### Band gap and electron affinity of films with (10-10) faces

Below are band gap and electron affinity for 13 films with (10-10) faces. Every value is a calculated result. The calculations used LDA and were run in Quantum ESPRESSO. The structures used here come from a prior relaxation with PBE.

| crystal | crystal structure | film | band gap (eV) | electron affinity (eV) |
|---|---|---|---|---|
| LiCl(10-10) | wurtzite | 10.2 Å | 5.5 | 2.191 |
| SiC(10-10) | wurtzite | 21.4 Å, H-capped | 2.3 | 2.732 |
| AlAs(10-10) | wurtzite | 3.5 Å | 2.3 | 3.560 |
| Sc2GaN3(10-10) | P-3m1 | 10.9 Å | 1.0 | 3.652 |
| ZnTe(10-10) | – | 11 Å, Te at the surface | 1.4 | 4.026 |
| CdPbTe2(10-10) | R-3m | 7.8 Å | 0.7 | 4.431 |
| Zn3Te2Se(10-10) | – | 11 Å, Se at the surface | 1.2 | 4.476 |
| CdTe(10-10) | wurtzite | 16.2 Å | 0.9 | 4.613 |
| Zn3CdO4(10-10) | – | 11 Å, Cd at the surface | 0.3 | 5.126 |
| MgZn3Cd2O6(10-10) | – | 10 Å, Cd at the surface | 1.1 | 5.143 |
| MgZn3CdHgO6(10-10) | – | 10 Å, Hg at the surface | 1.2 | 5.252 |
| MgCd2O3(10-10) | P-3m1 | 5.6 Å | 0.7 | 5.318 |
| ZnO(10-10) | – | 11 Å, Zn at the surface | 0.9 | 5.379 |

The largest electron affinity in the table is that of ZnO(10-10), 5.379 eV. The smallest is that of LiCl(10-10), 2.191 eV. In this table, a larger band gap tends to go with a smaller electron affinity. The tendency has exceptions. The tendency does not hold for every pair. For MgZn3CdHgO6(10-10), the band gap is larger than for CdPbTe2(10-10) (1.2 eV and 0.7 eV), but the electron affinity is larger (5.252 eV and 4.431 eV). The mean electron affinity is 5.244 eV for the 5 crystals that contain oxygen and 3.710 eV for all others.